The table lists the density of states near the Fermi level, defect formation energy and outward shift of the neighbours of 8 point defects in crystals that contain germanium. We calculate all values with PBE in the unnamed plane-wave code.

```
crystal,crystal structure,defect,DOS within 0.4 eV of the Fermi level (states/eV per atom),defect formation energy (eV),mean outward shift of neighbours (Å)
NiPtSiGe,P2_1/m,"Ge-on-Pt antisite, cell of 32 atoms",0.4,2.59,0.044
ScFeGe,P-62m,"Ge vacancy (next to 3 Fe and 6 Sc), cell of 26 atoms",1.0,3.11,0.020
Ti9WGe6,Amm2,"W-on-Ti antisite (site 4 of 4), cell of 32 atoms",0.8,1.50,0.008
SiGe5Sn2,R3m,"Si-on-Ge antisite (site 2 of 5), cell of 32 atoms",0.1,0.14,-0.037
Si2Ge5Sn,P3m1,"Si-on-Ge antisite (site 5 of 5), cell of 32 atoms",0.1,0.10,-0.037
Ge2Sn3,R-3m,"Ge-on-Sn antisite (next to 3 Ge and 1 Sn), cell of 30 atoms",0.1,0.12,-0.133
Si2GeSn,R3m,"Ge-on-Sn antisite, cell of 52 atoms",0.1,-0.36,-0.140
Si5Ge3Sn6,Cm,"Sn vacancy (site 6 of 6), cell of 27 atoms",0.3,0.95,-0.680
```

The outward shift of the neighbours ranges from -0.680 Å for the Sn vacancy in Si5Ge3Sn6 up to 0.044 Å for the Ge-on-Pt antisite in NiPtSiGe. As a rule, the table shows a higher defect formation energy for crystals whose outward shift of the neighbours is larger.

The trend breaks for the Si-on-Ge antisite in Si2Ge5Sn and the Sn vacancy in Si5Ge3Sn6. Although the outward shift of the neighbours of the Si-on-Ge antisite in Si2Ge5Sn is larger (-0.037 Å, compared with -0.680 Å for the Sn vacancy in Si5Ge3Sn6), the defect formation energy of the Si-on-Ge antisite in Si2Ge5Sn is lower (0.10 eV, compared with 0.95 eV). If we split the table, the 5 crystals that contain tin reach a mean outward shift of the neighbours of -0.205 Å, and the rest reach 0.024 Å. Each defect is neutral, and its energy refers to exchange of atoms with the pure elements.